The table lists the electron affinity and surface energy of 9 films with (11-20) faces that contain arsenic, calculated with r2SCAN in the unnamed plane-wave code.

| crystal | crystal structure | film | electron affinity (eV) | surface energy (J/m²) |
|---|---|---|---|---|
| Ga2AsP(11-20) | R3m | 7.8 Å | 4.00 | 0.78 |
| SrMg2As2(11-20) | P-3m1 | 4.4 Å | 2.65 | 0.79 |
| Cs4CdAsP(11-20) | R3m | 9.3 Å | 1.84 | 0.24 |
| Sr2Au2AsP(11-20) | P-6m2 | 8.8 Å | 3.08 | 0.82 |
| Ga2InAs2P(11-20) | P3m1 | 4.1 Å | 3.55 | 0.51 |
| Ga2SbAs(11-20) | R3m | 10.4 Å | 4.12 | 0.56 |
| Ga5As3P2(11-20) | R3m | 5.9 Å | 4.83 | 0.82 |
| AlGaBiAs(11-20) | R3m | 12.6 Å | 4.07 | 0.42 |
| In5Sb2AsP2(11-20) | R3m | 6.5 Å | 4.41 | 0.53 |

No clear relation between surface energy and electron affinity is apparent in this table.